### Crystals of space group R3m that contain arsenic: volumes per atom

Listed below are 17 crystals of space group R3m that contain arsenic. Their volumes per atom were calculated in MACE 0.3.16 with MACE-MPA-0. The mean atomic mass is not a calculated result. It follows from the formula.

```
crystal	volume per atom (Å³)	mean atomic mass (u)
Cs4ZnAsP	44.91	100.42
Re4As6S3	19.40	99.27
In5As4P	29.06	90.48
AlGaIn2As4	26.54	78.25
Ga2In2As3P	25.94	78.10
Ga4CdAs4Se	24.82	77.00
Ga3AlAs4	23.56	66.98
Ga4InAs2P3	23.10	63.65
Ga5As3P2	22.50	63.53
ZnSiAs2	22.68	60.83
AlGaAsN	16.77	46.41
Al3Ga2As2P3	21.85	46.32
AlGa3AsN3	13.74	44.14
Al4As3N	19.98	43.34
Al3GaAsP3	21.36	39.81
GaAsO3	13.35	38.53
FeAsO3	13.88	35.75
```

Of all entries, Cs4ZnAsP has the largest volume per atom and GaAsO3 the smallest volume per atom, with 44.91 Å³ and 13.35 Å³. On the whole, the larger the volume per atom, the higher the mean atomic mass. Ga4InAs2P3 and Re4As6S3 go against this. Ga4InAs2P3 has the larger volume per atom (23.10 Å³ against 19.40 Å³) but a lower mean atomic mass (63.65 u against 99.27 u). The 7 crystals that contain phosphorus have a mean volume per atom of 26.96 Å³, the others 19.47 Å³.